Listed below are the mean nearest-neighbour distance, formation energy, elastic constant C11 and Young's modulus of 11 crystals of space group P3m1. All values were obtained from SevenNet-0 calculations in SevenNet.

<table>
<tr><th>crystal</th><th>mean nearest-neighbour distance (Å)</th><th>formation energy (eV/atom)</th><th>C11 (GPa)</th><th>Young's modulus (GPa)</th></tr>
<tr><td>HfSi5C6</td><td>1.91</td><td>-0.225</td><td>360.35</td><td>211.92</td></tr>
<tr><td>Co6Ni5Ru3</td><td>2.49</td><td>0.108</td><td>299.54</td><td>153.04</td></tr>
<tr><td>Al3AsN2</td><td>1.98</td><td>-0.825</td><td>169.62</td><td>112.54</td></tr>
<tr><td>Al3P2N</td><td>2.13</td><td>-0.628</td><td>141.21</td><td>99.31</td></tr>
<tr><td>WSiC2</td><td>1.93</td><td>0.089</td><td>301.13</td><td>92.35</td></tr>
<tr><td>TiCo3Cu4</td><td>2.50</td><td>0.073</td><td>179.85</td><td>85.52</td></tr>
<tr><td>Al3NiAg</td><td>2.50</td><td>-0.322</td><td>151.47</td><td>72.07</td></tr>
<tr><td>GaInBAs3</td><td>2.34</td><td>0.046</td><td>88.16</td><td>58.67</td></tr>
<tr><td>AlGaSbP</td><td>2.45</td><td>-0.304</td><td>87.47</td><td>57.63</td></tr>
<tr><td>InNi2AuBi</td><td>2.64</td><td>-0.044</td><td>132.84</td><td>49.38</td></tr>
<tr><td>MgCdCu2O4</td><td>2.02</td><td>-1.102</td><td>126.87</td><td>35.22</td></tr>
</table>

With 360.35 GPa, the elastic constant C11 of HfSi5C6 is the highest in the set. With 87.47 GPa, that of AlGaSbP is the lowest. For most pairs of crystals in the table, the one with the higher Young's modulus also has the higher elastic constant C11. Although the Young's modulus of Al3AsN2 (112.54 GPa) is higher than that of WSiC2 (92.35 GPa), the elastic constant C11 of Al3AsN2 (169.62 GPa) is lower than that of WSiC2 (301.13 GPa).